## Table of substitution energy and density of states near the Fermi level for point defects in crystals that contain tungsten

The table lists the substitution energy and density of states near the Fermi level of 11 point defects in crystals that contain tungsten, calculated with PBE+D3(BJ) in the unnamed plane-wave code.

| crystal | crystal structure | defect | substitution energy (eV) | DOS within 0.4 eV of the Fermi level (states/eV per atom) |
|---|---|---|---|---|
| WMoS2O2 | P-6m2 | Sb-doped, −1% biaxial strain in the (0001) plane, cell of 24 atoms | 4.91 | 0.286 |
| TaNbW2S8 | Cm | Bi-doped, cell of 24 atoms | 4.51 | 0.361 |
| NbWSe4 | P-6m2 | Bi-doped, cell of 24 atoms | 3.94 | 0.571 |
| NbWSe2S2 | Cm | P-doped, cell of 36 atoms | 1.91 | 0.456 |
| NbVW2S8 | Pmm2 | P-doped, cell of 24 atoms | 1.84 | 0.417 |
| NbW2Se2S4 | Cm | I-doped, cell of 27 atoms | 1.09 | 0.237 |
| VWSeS3 | P3m1 | Cr-doped, cell of 24 atoms | 0.65 | 0.299 |
| WMo2SnTe8 | Pm | Sb-doped, cell of 24 atoms | 0.50 | 0.478 |
| WTe2 | Pmn2_1 | I-doped, cell of 24 atoms | 0.29 | 0.311 |
| NbWTeSe3 | P3m1 | Ta-doped, cell of 24 atoms | 0.22 | 0.461 |
| Hf3WSe8 | Pmm2 | S-doped, cell of 24 atoms | −0.55 | 0.418 |

Sorting the crystals by density of states near the Fermi level leaves the substitution energy without any clear order, so the two appear unrelated in this set.

The defects are neutral, and their energies are for atoms exchanged with the pure elements.